### Crystals of space group Cm that contain oxygen: effective electron mass, density, minimum direct gap and mean nearest-neighbour distance

Listed below are effective electron mass, density, minimum direct gap and mean nearest-neighbour distance of 12 crystals of space group Cm that contain oxygen. All values were calculated with WC using SIESTA 5.4.2.

```
crystal      electron mass (mₑ)  density (g/cm³)  minimum direct gap (eV)  mean nearest-neighbour distance (Å)
Sc2SiGeO7                 2.362            3.835                     4.63                               1.7600
Y2SiGeO7                  0.483            4.368                     4.34                               1.7922
La2SiGeO7                 0.550            4.910                     4.25                               1.8206
TaNbAl2O8                 1.429            5.318                     3.75                               1.8686
Zr2HfSiO8                 0.937            5.594                     3.56                               1.9227
Ta2O5                     2.505            8.287                     3.11                               1.9353
Zr2HfTiO8                 0.877            5.517                     3.05                               2.0053
Nb2O5                     3.086            4.956                     2.53                               1.9277
In2SiGeO7                 0.293            5.354                     2.41                               1.7745
BaSrTi2O6                 0.683            5.651                     2.25                               2.0666
V2O5                      3.728            3.614                     1.46                               1.7320
Mg3Zn3Cd2O8               0.200            4.955                     0.62                               2.0014
```

- Of all entries, Ta2O5 has the highest density (8.287 g/cm³) and V2O5 the lowest (3.614 g/cm³).
- Crystals with a higher density mostly have a larger mean nearest-neighbour distance as well.
- The tendency fails for Zr2HfSiO8 and Mg3Zn3Cd2O8: density 5.594 g/cm³ against 4.955 g/cm³, mean nearest-neighbour distance 1.9227 Å against 2.0014 Å. The crystal with the higher density, Zr2HfSiO8, has the smaller mean nearest-neighbour distance.